**Calculated elastic constant C44, Debye temperature and maximum zone-centre phonon frequency without LO shift for crystals of space group P-6m2 that contain cobalt**

The table below lists the elastic constant C44, Debye temperature and maximum zone-centre phonon frequency without LO shift of 7 crystals of space group P-6m2 that contain cobalt, calculated with PBEsol in VASP 6.6.1. The mean atomic mass in the table is not a calculated result. It follows directly from the formula.

\begin{tabular}{lrrrr}
\hline
crystal & C44 (GPa) & elastic Debye temperature (K) & mean atomic mass (u) & max. phonon at Γ, no LO shift (cm⁻¹) \\
\hline
TiNbCo6 & 111.43 & 540 & 61.80 & 308.47 \\
TiCo6Mo & 122.89 & 574 & 62.18 & 316.69 \\
Co2CuAg & 51.35 & 374 & 72.32 & 265.33 \\
TiTaCo6 & 112.19 & 500 & 72.80 & 307.85 \\
TiCo6W & 125.54 & 536 & 73.16 & 318.46 \\
CoCu2Ag & 46.24 & 339 & 73.47 & 264.66 \\
CoAg2Sn2 & 42.95 & 284 & 102.42 & 219.40 \\
\hline
\end{tabular}

The maximum zone-centre phonon frequency without LO shift ranges from 219.40 cm⁻¹ for CoAg2Sn2 up to 318.46 cm⁻¹ for TiCo6W. A higher maximum zone-centre phonon frequency without LO shift tends to come with a higher elastic constant C44 in this table. It does not hold for TiNbCo6 and TiTaCo6. Here the crystal with the higher maximum zone-centre phonon frequency without LO shift, TiNbCo6 (308.47 cm⁻¹ against 307.85 cm⁻¹), is also the one whose elastic constant C44 is lower (111.43 GPa against 112.19 GPa). Splitting the table helps here: 4 crystals contain titanium, with a mean maximum zone-centre phonon frequency without LO shift of 312.87 cm⁻¹, against 249.80 cm⁻¹ for the others.